### Effective hole mass and minimum direct gap of crystals of space group P-3m1

The rows hold 8 crystals of space group P-3m1. Their effective hole mass and minimum direct gap are calculated values, obtained with PBEsol in GPAW 26.7.0. The structures were relaxed beforehand with PBE. Mean atomic masses follow from the formulas. They are not results of the calculations.

| crystal | mean atomic mass (u) | hole mass (mₑ) | minimum direct gap (eV) |
|---|---|---|---|
| CsAg3O2 | 81.4 | 0.74 | 1.45 |
| LaLuAl2O6 | 46.4 | 1.86 | 3.50 |
| LaScAl2O6 | 33.4 | 1.68 | 3.78 |
| BaCd2P2 | 84.8 | 0.14 | 0.60 |
| ScGa2InO6 | 39.5 | 2.06 | 2.03 |
| CeAg2As2 | 101.1 | 0.84 | 0.49 |
| CsAu3O2 | 126.0 | 0.64 | 1.97 |
| CsInI2 | 125.4 | 1.24 | 2.46 |

Where the minimum direct gap is larger, the effective hole mass is mostly larger too. LaScAl2O6 and ScGa2InO6 go against this. LaScAl2O6 has the larger minimum direct gap (3.78 eV against 2.03 eV) but the smaller effective hole mass (1.68 mₑ against 2.06 mₑ). At the top for effective hole mass stands ScGa2InO6, with 2.06 mₑ. At the bottom stands BaCd2P2, with 0.14 mₑ.